## Computed Young's modulus, elastic constant C13, volume per atom and minimum optical phonon frequency of selected crystals that contain platinum

The table below lists the Young's modulus, elastic constant C13, volume per atom and minimum optical phonon frequency of 13 crystals that contain platinum, calculated with PET-OMat-S in UPET.

<table>
<tr><th>crystal</th><th>structure</th><th>Young's modulus (GPa)</th><th>C13 (GPa)</th><th>volume per atom (Å³)</th><th>min. optical phonon at Γ (cm⁻¹)</th></tr>
<tr><td>FeNi3PtIr3</td><td>P-4m2</td><td>280.1</td><td>152</td><td>13.0</td><td>97.0</td></tr>
<tr><td>CoNiPt</td><td>P3m1</td><td>252.5</td><td>116</td><td>12.8</td><td>88.4</td></tr>
<tr><td>Ni9PdPt2</td><td>P4/mmm</td><td>225.8</td><td>163</td><td>12.1</td><td>79.8</td></tr>
<tr><td>Ni2PdPt</td><td>I4/mmm</td><td>202.2</td><td>166</td><td>13.2</td><td>115.0</td></tr>
<tr><td>LaCoPtSi2</td><td>I-4m2</td><td>168.1</td><td>94</td><td>17.3</td><td>113.3</td></tr>
<tr><td>Al5Ni4Pt</td><td>P4/mmm</td><td>164.2</td><td>147</td><td>12.6</td><td>62.1</td></tr>
<tr><td>Ti2AgPt</td><td>P4/mmm</td><td>144.6</td><td>105</td><td>16.4</td><td>77.8</td></tr>
<tr><td>CrPt3Si4</td><td>R3</td><td>127.8</td><td>150</td><td>13.9</td><td>65.9</td></tr>
<tr><td>GdYPt2Sb2</td><td>R3m</td><td>120.8</td><td>65</td><td>24.4</td><td>60.7</td></tr>
<tr><td>PtGeO2</td><td>R-3m</td><td>116.6</td><td>117</td><td>12.7</td><td>90.2</td></tr>
<tr><td>FeCoPt</td><td>I4mm</td><td>111.3</td><td>185</td><td>13.0</td><td>115.4</td></tr>
<tr><td>Ni3Pt2Si3Ge2</td><td>P3m1</td><td>37.6</td><td>103</td><td>15.5</td><td>38.9</td></tr>
<tr><td>VCrCd2Pt2</td><td>R3m</td><td>35.5</td><td>101</td><td>19.1</td><td>43.0</td></tr>
</table>

- Of all entries, GdYPt2Sb2 has the lowest elastic constant C13 at 65 GPa, and FeCoPt the highest at 185 GPa.
- Where the elastic constant C13 is higher, the volume per atom is mostly smaller.
- For Ni2PdPt (elastic constant C13 166 GPa, volume per atom 13.2 Å³) and Al5Ni4Pt (elastic constant C13 147 GPa, volume per atom 12.6 Å³), the tendency fails: the higher elastic constant C13 belongs to Ni2PdPt, yet its volume per atom is larger.